### Band gaps of crystals that contain barium

I ran LDA (VWN) calculations in FLEUR MaX-R8.1 on 19 crystals that contain barium to get their band gaps. The table gives the results. I used structures relaxed with PBE as input for these calculations. The mean atomic mass is not a result of the calculations. It follows directly from the formula.

\begin{tabular}{lrr}
\hline
crystal & band gap (eV) & mean atomic mass (u) \\
\hline
BaTiO3 (cubic perovskite) & 1.681 & 47 \\
BaTiO3 (P4mm) & 1.722 & 47 \\
Ba2ZrTiO6 (P4/mmm) & 1.718 & 51 \\
Ba2TiNbO6 (Fm-3m) & 0.000 & 51 \\
Ba2TiSnO6 (Fm-3m) & 2.611 & 54 \\
BaSrSi4 (P-3m1) & 0.000 & 56 \\
Ba2CaCl6 (I4/mmm) & 4.281 & 59 \\
Ba2HfTiO6 (Fm-3m) & 2.330 & 60 \\
BaZnPF (P4/nmm) & 0.259 & 63 \\
BaSrHf2O6 (P4/mmm) & 3.503 & 68 \\
Ba2Ta2O7 (Fd-3m) & 1.099 & 68 \\
BaNaIn3P4 (P-43m) & 0.000 & 70 \\
BaRh2B2 (I4/mmm) & 0.000 & 73 \\
BaO (rock salt) & 1.966 & 77 \\
BaPbO3 (cubic perovskite) & 0.000 & 79 \\
BaSrI2F2 (Imma) & 3.923 & 86 \\
BaSe (rock salt) & 1.870 & 108 \\
BaSrCd2 (Heusler) & 0.000 & 112 \\
Ba2ZnSb2 (Ibam) & 0.310 & 117 \\
\hline
\end{tabular}

A similar mean atomic mass does not mean a similar band gap here: Ba2CaCl6 has 59 u and 4.281 eV, Ba2HfTiO6 has 60 u and 2.330 eV. In this set the band gap does not follow the mean atomic mass in any clear way.